The table lists the calculated maximum gap near the Fermi level and maximum atomic spin moment of 13 point defects in crystals that contain aluminium. All values were obtained with PBEsol in VASP 6.6.1.

| crystal | crystal structure | defect | max. gap near the Fermi level (eV) | max. spin moment of an atom (μB) |
|---|---|---|---|---|
| ScAlP2 | P3m1 | 5.56% Si | 0.82 | 0.18 |
| Li2VAlO4 | Pmmn | Li-on-V antisite, cell of 32 atoms | 1.84 | 1.37 |
| Al2TeSe | – | 16.7% As, sheet | 1.11 | 0.21 |
| Zn2Al3GaO8 | R-3m | N-doped, cell of 28 atoms | 2.58 | 0.40 |
| ScZnAlO4 | R3m | Al vacancy, cell of 27 atoms | 3.27 | 0.29 |
| Al3InO6 | R3 | Al vacancy (site 2 of 3), cell of 39 atoms | 3.60 | 0.30 |
| AlIn3O6 | R3 | In vacancy (site 1 of 3), cell of 39 atoms | 1.74 | 0.33 |
| Al2GaN3 | P3m1 | Al vacancy (site 1 of 4), cell of 47 atoms | 1.61 | 0.46 |
| AlN | wurtzite | 5.56% C | 3.34 | 0.28 |
| AlInO3 | R3c | Al vacancy, cell of 39 atoms | 2.36 | 0.30 |
| ScAlIn2O6 | R3 | In vacancy (site 2 of 2), cell of 39 atoms | 2.57 | 0.36 |
| AlGaO3 | R32 | Hg-doped, cell of 40 atoms | 2.68 | 0.18 |
| AlBN2 | P3m1 | B vacancy, −1.6% biaxial strain in the (0001) plane, cell of 35 atoms | 3.51 | 0.16 |

The maximum gap near the Fermi level is largest for the Al vacancy in Al3InO6 (3.60 eV) and smallest for ScAlP2 with 5.56% Si (0.82 eV). The maximum gap near the Fermi level does not follow the maximum atomic spin moment in any clear way for these crystals.